# Formation energy, density and mean nearest-neighbour distance for a set of crystals that contain aluminium

The values of formation energy, density and mean nearest-neighbour distance below were calculated, not measured. They cover 10 crystals that contain aluminium and were obtained with PBEsol in Quantum ESPRESSO 7.5. The mean atomic mass column is derived from the formula alone.

| crystal | mean atomic mass (u) | formation energy (eV/atom) | density (g/cm³) | mean nearest-neighbour distance (Å) |
|---|---|---|---|---|
| Ti3AlRu4 (Im-3m) | 71.86 | -0.7718 | 8.62 | 2.62 |
| AlGaIn2P4 (P3m1) | 56.28 | -0.3150 | 4.11 | 2.42 |
| Al2GaInN4 (I-42m) | 36.82 | -0.8675 | 5.18 | 1.94 |
| LiAl2HgPd4 (R-3m) | 85.90 | -0.6536 | 9.77 | 2.56 |
| Ti3Ta3Al2C4 (P-3m1) | 65.70 | -0.7847 | 8.58 | 2.24 |
| Sc2Al2GaSb5 (Imm2) | 82.24 | -0.2026 | 4.41 | 2.69 |
| AlTlAsP (R3m) | 84.31 | -0.1213 | 5.63 | 2.44 |
| ScAl3C3 (P6_3/mmc) | 23.13 | -0.3823 | 3.34 | 2.06 |
| Ti3AlO6 (R3) | 26.66 | -2.9705 | 4.51 | 1.94 |
| Sc3Al2N5 (R-3m) | 25.89 | -1.7433 | 4.29 | 2.14 |

On the whole, the mean atomic mass follows the mean nearest-neighbour distance upward. Ti3AlRu4 and AlTlAsP go against the tendency. The mean nearest-neighbour distance is larger for Ti3AlRu4, at 2.62 Å against 2.44 Å. Its mean atomic mass is still lower, at 71.86 u against 84.31 u.